For 9 palladium vacancies in crystals that contain palladium, the maximum shift of a host atom, outward shift of the neighbours and defect formation energy were calculated with PET-OMAD-S, using UPET 0.3.1. The values are given in the table below.

```
crystal	crystal structure	defect	max. shift of a host atom (Å)	mean outward shift of neighbours (Å)	defect formation energy (eV)
Pd3Bi2S2	R-3m	Pd vacancy, cell of 27 atoms	0.452	-0.21	0.3
Ga5Pd	I4/mcm	Pd vacancy, cell of 23 atoms	0.143	-0.11	1.9
Pd2Pt2Si3Ge	Pm	Pd vacancy (next to 2 Ge, 4 Pt and 4 Si), cell of 31 atoms	0.259	-0.09	1.6
InAuPd3Sn	P3m1	Pd vacancy (next to 3 Au, 2 In, 3 Pd and 3 Sn), cell of 35 atoms	0.130	-0.07	0.7
NbPd3	I4/mmm	Pd vacancy (site 1 of 2), cell of 35 atoms	0.051	-0.04	1.5
CuPd3	I4/mmm	Pd vacancy (site 2 of 2), cell of 31 atoms	0.061	-0.04	1.3
CuPd7	Fm-3m	Pd vacancy (next to 2 Cu and 10 Pd), cell of 31 atoms	0.056	-0.04	1.5
Pd	fcc	Pd vacancy, cell of 26 atoms	0.038	-0.04	1.5
SrPd2	cubic Laves	Pd vacancy, cell of 23 atoms	0.040	0.02	0.8
```

The smallest maximum shift of a host atom is obtained for the Pd vacancy in Pd, with 0.038 Å, and the largest for the Pd vacancy in Pd3Bi2S2, with 0.452 Å. A larger outward shift of the neighbours tends to go with a smaller maximum shift of a host atom in this table. An exception is found in the Pd vacancy in Pd2Pt2Si3Ge and the Pd vacancy in Ga5Pd: the Pd vacancy in Pd2Pt2Si3Ge has the larger outward shift of the neighbours of the two (-0.09 Å against -0.11 Å), yet its maximum shift of a host atom is larger than that of the Pd vacancy in Ga5Pd (0.259 Å against 0.143 Å). The defects are neutral, and their energies refer to atoms exchanged with the pure elements.